Table of density, net spin moment per atom and mean nearest-neighbour distance for crystals that contain platinum

Calculations with AM05 in VASP 6.6.1 gave the density, net spin moment per atom and mean nearest-neighbour distance of 7 crystals that contain platinum. The table shows the results. The mean atomic mass comes from the chemical formula, not from the calculations.

| crystal | density (g/cm³) | net moment per atom (μB) | mean nearest-neighbour distance (Å) | mean atomic mass (u) |
|---|---|---|---|---|
| FePt (P4/mmm) | 15.750 | 0.000 | 2.6375 | 125.46 |
| NiPt (R-3m) | 16.313 | 0.476 | 2.5997 | 126.89 |
| Fe2Co3Pt3 (P-4m2) | 14.507 | 1.492 | 2.5644 | 109.22 |
| CoPt (CsCl type) | 16.247 | 1.129 | 2.5644 | 127.01 |
| CoNiCu3Pt (P4mm) | 11.881 | 0.350 | 2.4877 | 83.89 |
| CoPt (P4/mmm) | 16.434 | 1.097 | 2.6174 | 127.01 |
| VPt4Ge (P-6m2) | 16.998 | 0.159 | 2.5443 | 150.65 |

Knowing the mean nearest-neighbour distance of a crystal here says little about its density. FePt has the largest mean nearest-neighbour distance in the table, 2.6375 Å. CoNiCu3Pt has the smallest, 2.4877 Å.